**Table of density and mean nearest-neighbour distance for crystals that contain germanium**

Using Quantum ESPRESSO with PBEsol, density and mean nearest-neighbour distance were calculated for 11 crystals that contain germanium. The table gives the results. Mean atomic mass follows from the chemical formula alone and is given for comparison.

| crystal | mean atomic mass (u) | density (g/cm³) | mean nearest-neighbour distance (Å) |
|---|---|---|---|
| Ru2Os2GeSn3 (P1) | 126.4 | 12.815 | 2.5575 |
| PdPtGe2 (P4mm) | 111.7 | 11.945 | 2.5232 |
| Hf2GeSn (R3m) | 137.1 | 10.611 | 2.7456 |
| GeSn3 (I-42d) | 107.2 | 7.229 | 2.8733 |
| Hf2TiGeO8 (P2) | 50.5 | 6.745 | 1.9277 |
| TiGe (NiAs type) | 60.2 | 5.760 | 2.5965 |
| MgGeO3 (Cmcm) | 29.0 | 5.236 | 1.9371 |
| TiGeO4 (Pmmm) | 30.7 | 5.166 | 1.9093 |
| CdGeP2 (Amm2) | 61.7 | 4.526 | 2.3750 |
| Si4Ge2SnC (P3m1) | 48.5 | 4.125 | 2.2852 |
| SiGeO4 (Pc) | 27.5 | 2.988 | 1.6657 |

Broadly, where the mean atomic mass is higher, the density is higher too. Compare CdGeP2 with Hf2TiGeO8. The mean atomic mass of CdGeP2 is 61.7 u, that of Hf2TiGeO8 50.5 u, and yet the density of CdGeP2 (4.526 g/cm³) is lower than that of Hf2TiGeO8 (6.745 g/cm³). More room per atom (22.657 Å³ against 12.421 Å³) makes CdGeP2 less dense than Hf2TiGeO8, even though its atoms are heavier. That follows from density being mean atomic mass divided by volume per atom. Between SiGeO4 (2.988 g/cm³) and Ru2Os2GeSn3 (12.815 g/cm³) lies the whole spread of density in this table.